### Point defects in crystals that contain arsenic and their calculated maximum shift of a host atom, outward shift of the neighbours and defect formation energy

Each of the 8 point defects in crystals that contain arsenic in the table was calculated with PBEsol using the unnamed plane-wave code, and the columns give their maximum shift of a host atom, outward shift of the neighbours and defect formation energy.

```
crystal     crystal structure                                             defect  max. shift of a host atom (Å)  mean outward shift of neighbours (Å)  defect formation energy (eV)
Sr2Au2AsP               P-6m2                 P-on-As antisite, cell of 24 atoms                            0.1                                -0.094                        -0.118
BaCuAs               P6_3/mmc                As-on-Cu antisite, cell of 24 atoms                            0.2                                 0.228                        -0.071
AlGa2BAs4                P3m1   B-on-Ga antisite (site 1 of 2), cell of 32 atoms                            0.3                                -0.251                         1.204
AlAs                rock salt                As-on-Al antisite, cell of 54 atoms                            0.0                                 0.024                         1.341
In7As6P                    R3   P-on-In antisite (site 2 of 3), cell of 28 atoms                            0.1                                -0.119                         2.067
Ga3In4AsP6                 Cm   P-on-In antisite (site 3 of 4), cell of 28 atoms                            0.3                                -0.120                         2.068
AlIn5As6                   Cm  Al-on-As antisite (site 1 of 6), cell of 36 atoms                            0.2                                 0.029                         2.654
RbAsF6                    R-3                        F vacancy, cell of 23 atoms                            0.2                                -0.013                         3.929
```

The highest defect formation energy in the table belongs to the F vacancy in RbAsF6 (3.929 eV), the lowest to the P-on-As antisite in Sr2Au2AsP (-0.118 eV). For these crystals, the defect formation energy and the maximum shift of a host atom appear to be unrelated. The P-on-In antisite in In7As6P and the P-on-In antisite in Ga3In4AsP6 have nearly the same defect formation energy (2.067 eV and 2.068 eV), but clearly different values of maximum shift of a host atom, 0.1 Å and 0.3 Å.

The defects considered here are neutral, and their energies refer to atoms exchanged with the pure elements.